## Computed values of maximum gap near the Fermi level and distance to the site's neighbours for point defects in crystals that contain selenium

The table below lists the maximum gap near the Fermi level and distance to the site's neighbours of 12 point defects in crystals that contain selenium, as calculated with PBEsol in the unnamed code.

```json
[
  {"crystal": "GaCuSe2", "crystal structure": "I-42d", "defect": "C-doped, cell of 40 atoms", "max. gap near the Fermi level (eV)": 0.2, "mean distance to neighbours (Å)": 1.9289},
  {"crystal": "MgCdSeS", "crystal structure": "Pmm2", "defect": "N-doped, cell of 32 atoms", "max. gap near the Fermi level (eV)": 1.5, "mean distance to neighbours (Å)": 2.0890},
  {"crystal": "Ag2WSe4", "crystal structure": "–", "defect": "V-doped, sheet, cell of 28 atoms", "max. gap near the Fermi level (eV)": 1.0, "mean distance to neighbours (Å)": 2.3131},
  {"crystal": "Zn3CdSeS3", "crystal structure": "Cm", "defect": "16.7% P", "max. gap near the Fermi level (eV)": 0.7, "mean distance to neighbours (Å)": 2.4110},
  {"crystal": "Sn2SeS3", "crystal structure": "–", "defect": "Ge-doped, sheet, cell of 36 atoms", "max. gap near the Fermi level (eV)": 0.8, "mean distance to neighbours (Å)": 2.4667},
  {"crystal": "WMoSe2S2", "crystal structure": "–", "defect": "8.33% Cl, sheet", "max. gap near the Fermi level (eV)": 1.2, "mean distance to neighbours (Å)": 2.4669},
  {"crystal": "Cd6Se5S", "crystal structure": "R3", "defect": "16.7% Ag", "max. gap near the Fermi level (eV)": 0.4, "mean distance to neighbours (Å)": 2.5620},
  {"crystal": "Zn2CdSe3", "crystal structure": "P6_3mc", "defect": "Mg-doped, cell of 36 atoms", "max. gap near the Fermi level (eV)": 0.8, "mean distance to neighbours (Å)": 2.5706},
  {"crystal": "ZnCd4Te4Se", "crystal structure": "I-4m2", "defect": "Al-doped, cell of 50 atoms", "max. gap near the Fermi level (eV)": 0.6, "mean distance to neighbours (Å)": 2.6509},
  {"crystal": "AlIn3Se4", "crystal structure": "–", "defect": "Hg-doped, sheet, cell of 24 atoms", "max. gap near the Fermi level (eV)": 1.6, "mean distance to neighbours (Å)": 2.7302},
  {"crystal": "Ga2HgSe4", "crystal structure": "I-4", "defect": "Br-doped, cell of 35 atoms", "max. gap near the Fermi level (eV)": 0.9, "mean distance to neighbours (Å)": 2.7319},
  {"crystal": "Ga2TeSe2", "crystal structure": "I4_1md", "defect": "Sn-doped, cell of 40 atoms", "max. gap near the Fermi level (eV)": 0.6, "mean distance to neighbours (Å)": 2.7902}
]
```

Knowing the maximum gap near the Fermi level of a crystal in the table gives little indication of its distance to the site's neighbours. The maximum gap near the Fermi level ranges from 0.2 eV for C-doped GaCuSe2 to 1.6 eV for Hg-doped AlIn3Se4. A mean maximum gap near the Fermi level of 0.6 eV is found for the 3 entries that contain gallium, against 1.0 eV for the rest of the table.